### Transverse speed of sound and Young's modulus for a set of crystals that contain nitrogen

The table lists the transverse speed of sound and Young's modulus of 17 crystals that contain nitrogen, calculated with MACE-MPA-0 in MACE 0.3.16.

| crystal | transverse speed of sound (km/s) | Young's modulus (GPa) |
|---|---|---|
| ScAlGaIn3N6 (Cm) | 3.18 | 147.35 |
| Pt2IN (P-4m2) | 1.25 | 49.23 |
| TiNbCN (Pmm2) | 3.70 | 236.97 |
| Ta2V2C3N (Fmm2) | 3.19 | 280.02 |
| InB3N4 (P-43m) | 4.37 | 260.03 |
| YScInN3 (Pmmm) | 4.36 | 286.86 |
| ZrN (rock salt) | 4.22 | 326.03 |
| Ti4V4CN7 (Amm2) | 4.93 | 358.19 |
| Ge5SnN8 (I-4) | 3.73 | 205.38 |
| Al3AsPN (P3m1) | 3.28 | 90.41 |
| Zr3HfCr2N6 (P-62m) | 3.36 | 234.24 |
| Ti3CrN4 (Pm-3m) | 4.69 | 316.18 |
| Al2InP2N (Pm) | 3.20 | 99.50 |
| Ta2MoN3 (R32) | 3.32 | 382.86 |
| Cr3MoN2 (Imm2) | 3.29 | 215.61 |
| Ca6SiBiN2 (Fm-3m) | 3.07 | 80.80 |
| GaAlN2 (R-3m) | 4.77 | 325.26 |

The highest Young's modulus in the table belongs to Ta2MoN3 (382.86 GPa), the lowest Young's modulus to Pt2IN (49.23 GPa). A higher transverse speed of sound is, for most entries, accompanied by a higher Young's modulus.

Compared with Ta2MoN3, InB3N4 combines a higher transverse speed of sound (4.37 km/s versus 3.32 km/s) with a lower Young's modulus (260.03 GPa versus 382.86 GPa), contrary to the tendency stated above. Although the transverse speed of sound of Ta2MoN3, 3.32 km/s, is almost equal to that of Cr3MoN2, 3.29 km/s, their Young's moduli differ clearly, at 382.86 GPa and 215.61 GPa. The mean Young's modulus is 303.78 GPa for the 3 crystals that contain titanium and 213.11 GPa for all other crystals in the table.